## Calculated minimum direct gap and effective electron mass of crystals that contain bismuth

For 13 crystals that contain bismuth, the table lists minimum direct gap and effective electron mass. These are calculated values, obtained with LDA in VASP 6.6.1. The mean atomic mass follows from the formula alone and needs no calculation of this kind.

```
crystal	structure	minimum direct gap (eV)	electron mass (mₑ)	mean atomic mass (u)
LuSc2BiO6	P4/mmm	1.331	0.293	57
Bi2Se3	Pnma	0.849	0.269	131
LiBiF4	R-3m	4.200	1.289	49
La2AlBiO6	C2/m	2.908	1.160	61
Rb2LiBiCl6	P4/mmm	1.337	0.195	60
LaAl2BiO6	Imm2	3.228	0.337	50
Cs2LiBiCl6	P4/mmm	1.245	0.204	69
Ba2Bi2Se5	P-3m1	0.426	0.200	121
Al3BiO6	R3	2.765	0.598	39
HfRhBi	half-Heusler	0.510	0.202	163
BiSeBr	Pnma	1.466	0.259	123
TaSn2BiO6	I4/m	1.636	0.352	72
K2LiBiCl6	P4/mmm	1.352	0.187	51
```

If you compare two crystals, the one with the larger effective electron mass usually has the larger minimum direct gap as well. Take Bi2Se3 and K2LiBiCl6, which do not fit: the effective electron mass of Bi2Se3 is larger (0.269 mₑ, against 0.187 mₑ for K2LiBiCl6), whilst its minimum direct gap is smaller (0.849 eV, against 1.352 eV). Comparing LuSc2BiO6 with BiSeBr turns up another exception. The effective electron mass of LuSc2BiO6 is larger at 0.293 mₑ, against 0.259 mₑ for BiSeBr, whereas its minimum direct gap is smaller, at 1.331 eV against 1.466 eV. The effective electron mass increases consistently along K2LiBiCl6 0.187 mₑ, Rb2LiBiCl6 0.195 mₑ, Cs2LiBiCl6 0.204 mₑ, in which one element is exchanged for the one below it in the same group. LiBiF4 has the largest effective electron mass in the table, at 1.289 mₑ, and K2LiBiCl6 the smallest, at 0.187 mₑ. If you take the 3 crystals that contain aluminium, their mean effective electron mass comes to 0.698 mₑ, against 0.345 mₑ for the remainder.